The table below lists the band gap and lattice parameter a of 7 crystals of space group I-42d that contain sulfur, which I calculated with rev-vdW-DF2 in CP2K.

```
crystal  band gap (eV)  a (Å)
CuBS2              1.7  5.008
AlCuS2             1.5  5.325
AuBS2              1.3  5.344
LiBS2              2.4  5.367
LiAlS2             3.6  5.564
LiGaS2             2.8  5.580
GaAuS2             0.0  5.670
```

The smallest lattice parameter a belonged to CuBS2 (5.008 Å) and the largest lattice parameter a to GaAuS2 (5.670 Å). I could not see any clear link between the lattice parameter a and the band gap in these results. Taking only the 3 crystals that contain boron, I got a mean lattice parameter a of 5.240 Å. The others gave a mean of 5.535 Å.